**On the band gap and effective electron mass of crystals of four elements**

Calculated values of the band gap and effective electron mass are given below for 6 crystals of four elements. They were obtained with r2SCAN+D3(BJ)-ATM, using the unnamed plane-wave code. The geometries had been obtained in advance by relaxation with PBE+D3(BJ). The column of mean atomic masses is derived from the formulae and does not depend on the calculations.

| crystal | mean atomic mass (u) | band gap (eV) | electron mass (mₑ) |
|---|---|---|---|
| AsP3H16F4 (Cm) | 11 | 5.784 | 0.625 |
| AsPH8F2 (Cm) | 13 | 5.701 | 0.614 |
| As3PH16F4 (Cm) | 14 | 5.647 | 0.600 |
| Li3Al2GaS6 (C2) | 28 | 2.464 | 0.288 |
| Li3AlGa2S6 (C2) | 32 | 2.094 | 0.255 |
| Hf4PtSe2S8 (Cm) | 88 | 0.962 | 0.983 |

At one end of the range lies Hf4PtSe2S8, with an effective electron mass of 0.983 mₑ, and at the other end lies Li3AlGa2S6, with an effective electron mass of 0.255 mₑ. Within this set of crystals, the effective electron mass shows no evident dependence on the mean atomic mass.